Results for crystals of two elements, density, Fermi velocity and formation energy

I calculated the density, Fermi velocity and formation energy of 11 crystals of two elements with r2SCAN in VASP. The results are in the table.

| crystal | density (g/cm³) | mean Fermi velocity (×10⁵ m/s) | formation energy (eV/atom) |
|---|---|---|---|
| CuIr (CsCl type) | 16.5 | 3.184 | 0.296 |
| NbHg (Pmma) | 12.8 | 3.436 | 0.230 |
| Hf3Cu (Cu3Au type) | 13.0 | 2.325 | 0.126 |
| NaBi (NiAs type) | 6.3 | 4.203 | 0.055 |
| NbZn3 (Cu3Au type) | 8.0 | 5.715 | -0.202 |
| IrMo (WC type) | 16.2 | 6.000 | -0.203 |
| InS (CsCl type) | 5.9 | 11.240 | -0.235 |
| LiCd (Fd-3m) | 5.3 | 10.803 | -0.276 |
| YHg (rock salt) | 8.4 | 4.239 | -0.374 |
| ScP2 (P6/mmm) | 3.6 | 8.807 | -0.520 |
| TaPt (Pmma) | 19.2 | 4.052 | -0.656 |

InS has the highest Fermi velocity in the table (11.240 ×10⁵ m/s). The lowest Fermi velocity belongs to Hf3Cu (2.325 ×10⁵ m/s). Crystals with a higher density mostly have a lower Fermi velocity, though not without exceptions. Not every pair follows the tendency. IrMo has a higher density than NaBi (16.2 g/cm³ against 6.3 g/cm³), yet its Fermi velocity of 6.000 ×10⁵ m/s is higher than the 4.203 ×10⁵ m/s of NaBi.